Calculated density of states near the Fermi level and defect formation energy for point defects in crystals that contain titanium

Below are density of states near the Fermi level and defect formation energy of 9 point defects in crystals that contain titanium. They come from PBEsol calculations run in VASP.

| crystal | crystal structure | defect | DOS within 0.4 eV of the Fermi level (states/eV per atom) | defect formation energy (eV) |
|---|---|---|---|---|
| Ti | P6/mmm | O interstitial, cell of 37 atoms | 1.06 | -5.89 |
| TiMo | CsCl type | Ti-on-Mo antisite, cell of 32 atoms | 1.44 | 0.14 |
| Ti4Si7Ge | C2 | Ge-on-Si antisite (site 4 of 5), cell of 24 atoms | 0.37 | 0.35 |
| Ti4NbN5 | R-3m | Nb-on-Ti antisite (site 2 of 2), cell of 40 atoms | 0.41 | 1.41 |
| Ti3Ir3Si2Ge | P-6 | Ir-on-Si antisite (next to 6 Ir and 3 Ti), cell of 27 atoms | 0.59 | 1.66 |
| TiNbAl6 | Cmmm | Ti vacancy, cell of 31 atoms | 0.32 | 2.51 |
| HfTi2N3 | I4/mmm | N interstitial, cell of 31 atoms | 0.33 | 2.84 |
| TiNbAlC | P-6m2 | Ti vacancy, cell of 31 atoms | 0.38 | 5.16 |
| Hf3TiC4 | C2/m | Hf vacancy (site 2 of 2), cell of 31 atoms | 0.28 | 9.45 |

- The highest density of states near the Fermi level belongs to the Ti-on-Mo antisite in TiMo. The lowest belongs to the Hf vacancy in Hf3TiC4.
- The density of states near the Fermi level and the defect formation energy tend to move in opposite directions.
- The Ir-on-Si antisite in Ti3Ir3Si2Ge and the Ge-on-Si antisite in Ti4Si7Ge go against the tendency. The density of states near the Fermi level is higher for the Ir-on-Si antisite in Ti3Ir3Si2Ge, at 0.59 states/eV per atom against 0.37 states/eV per atom. Its defect formation energy is still higher, at 1.66 eV against 0.35 eV.
- The Ti vacancy in TiNbAlC and the Ti vacancy in TiNbAl6 form one more exception. The Ti vacancy in TiNbAlC has the higher density of states near the Fermi level of the two, 0.38 states/eV per atom against 0.32 states/eV per atom. Its defect formation energy is higher all the same, 5.16 eV against 2.51 eV.